# Calculated surface energy, net spin moment per atom and work function of films that contain cobalt

The table below lists the surface energy, net spin moment per atom and work function of 12 films that contain cobalt. All values were calculated with PBEsol in GPAW 26.7.0.

```
crystal,crystal structure,film,surface energy (J/m²),net moment per atom (μB),work function (eV)
Co4NiPt2(100),C2/m,4.2 Å,2.4,1.3,4.94
InFeCo2(110),Heusler,4.2 Å,1.7,1.4,4.63
CoCuPt(11-20),P3m1,6.6 Å,2.2,0.7,4.83
AlCo(10-10),R-3m,3.9 Å,1.9,0.4,4.36
CoNiPt2(110),Pmmm,4.3 Å,2.1,0.9,5.39
Co4Ni(001),Immm,6.1 Å,2.9,1.5,4.62
Co3Si(0001),P6_3/mmc,5.9 Å,2.5,0.9,5.07
CoNiPt(110),I4mm,9.3 Å,2.5,1.0,5.20
V2MnCo(110),P4/mmm,6.1 Å,2.8,0.1,4.79
FeCoPt(100),Imm2,5.3 Å,2.4,1.7,4.64
CoNi(10-10),R-3m,5.6 Å,2.8,1.2,4.83
FeCo(010),P2_1/m,11.8 Å,2.7,2.2,4.97
```

There is no clear connection between the surface energy and the work function of these crystals.